Point defects in crystals that contain chlorine: maximum shift of a host atom and defect formation energy

Here we have 7 point defects in crystals that contain chlorine. For each one, the maximum shift of a host atom and defect formation energy were calculated with LDA in VASP.

| crystal | crystal structure | defect | max. shift of a host atom (Å) | defect formation energy (eV) |
|---|---|---|---|---|
| CrClO | – | Cr vacancy, sheet, cell of 23 atoms | 0.249 | 2.35 |
| Li6BrCl5 | P2/m | Li vacancy (site 4 of 4), cell of 23 atoms | 0.213 | 4.64 |
| Cs2SnCl6 | Fm-3m | Cl vacancy, cell of 35 atoms | 0.123 | 2.52 |
| K2MoCl6 | Fm-3m | K vacancy, cell of 35 atoms | 0.063 | 3.56 |
| CaClF | P4/nmm | Cl interstitial, +0.75% biaxial strain in the (001) plane, cell of 25 atoms | 2.462 | 3.03 |
| Li3ClO | Pm-3m | O vacancy, cell of 39 atoms | 0.060 | 7.45 |
| Na3ClO | Pm-3m | O vacancy, cell of 34 atoms | 0.057 | 5.42 |

The O vacancy in Li3ClO has the highest defect formation energy here, 7.45 eV. The Cr vacancy in CrClO has the lowest, 2.35 eV. The maximum shift of a host atom and the defect formation energy tend to go opposite ways. A larger maximum shift of a host atom usually comes with a lower defect formation energy. There can be exceptions. Not every pair follows this. For the Li vacancy in Li6BrCl5, the maximum shift of a host atom is 0.213 Å, above the 0.123 Å of the Cl vacancy in Cs2SnCl6. But the defect formation energy of the Li vacancy in Li6BrCl5 is 4.64 eV, which is higher than the 2.52 eV of the Cl vacancy in Cs2SnCl6.